## Minimum direct gap and electron affinity for a set of films that contain copper

Calculations with PBE in SIESTA provided the minimum direct gap and electron affinity of the 15 films that contain copper in the table. Structural relaxation was carried out beforehand with PBEsol.

```
crystal            crystal structure                     film  minimum direct gap (eV)  electron affinity (eV)
Cu2SnS3(010)                      Cc                   17.1 Å                      0.2                   4.793
AlIn2Cu3O6(010)                 C2/m                    4.7 Å                      0.5                   3.815
MgCuO2(100)                   Pmn2_1                    6.6 Å                      0.6                   5.142
CdCu2GeSe4(100)                I-42m                    8.6 Å                      0.7                   4.610
TiCdCu2S4(100)                 I-42m                   13.6 Å                      0.7                   5.647
InCu3O2(0001)                   R-3m                    6.5 Å                      0.9                   3.775
CuAsS(010)                      Pnma                    5.6 Å                      1.0                   3.863
InCuSe2(110)                   I-42d                    6.1 Å                      1.1                   4.456
AlCuTe2(11-20)                  P3m1                    8.5 Å                      1.2                   4.109
Li2AlCuAs2(11-20)                R3m                    4.1 Å                      1.3                   2.424
CuH(10-10)                  wurtzite                    4.9 Å                      1.7                   4.028
LuCuS2(11-20)                   P3m1                    7.6 Å                      1.9                   2.813
CuScO2(11-20)               P6_3/mmc                    4.8 Å                      2.1                   1.807
Li3Cu2Br5(001)                     –  14 Å, Cu at the surface                      2.1                   3.594
CuAgI2(11-20)                   P3m1                    4.3 Å                      2.7                   2.359
```

In general, the electron affinity is smaller where the minimum direct gap is larger. InCuSe2(110) and AlIn2Cu3O6(010) do not follow this trend. InCuSe2(110) has the larger minimum direct gap (1.1 eV against 0.5 eV), but its electron affinity is larger (4.456 eV against 3.815 eV). CuAgI2(11-20) has the largest minimum direct gap of all entries, 2.7 eV, while Cu2SnS3(010) has the smallest minimum direct gap, 0.2 eV.